I calculated the density and lattice parameter a of 17 crystals of the Cu3Au type with r2SCAN. The program used was VASP. The results are collected in the table. The mean atomic mass is not a calculated result. It follows directly from the chemical formula.

```
crystal  mean atomic mass (u)  density (g/cm³)  a (Å)
Pt3Pb                     198             19.1   4.10
LuPt3                     190             18.9   4.06
Hf3Au                     183             15.1   4.32
ZrHg3                     173             13.3   4.42
CuAu3                     164             16.8   4.01
W3Se                      158             16.1   4.02
La3Tl                     155              7.9   5.07
BiTe3                     148              8.3   4.91
HfTe3                     140              8.9   4.72
In3Se                     106              6.6   4.75
Nb3Sn                      99              8.8   4.22
TaCo3                      89             12.5   3.62
Ga3Se                      72              5.7   4.37
SiGe3                      61              5.5   4.20
Si3Te                      53              4.6   4.24
Al3Ag                      47              4.8   4.03
Si3B                       24              3.4   3.61
```

I could not find a clear trend between the lattice parameter a and the mean atomic mass in this table.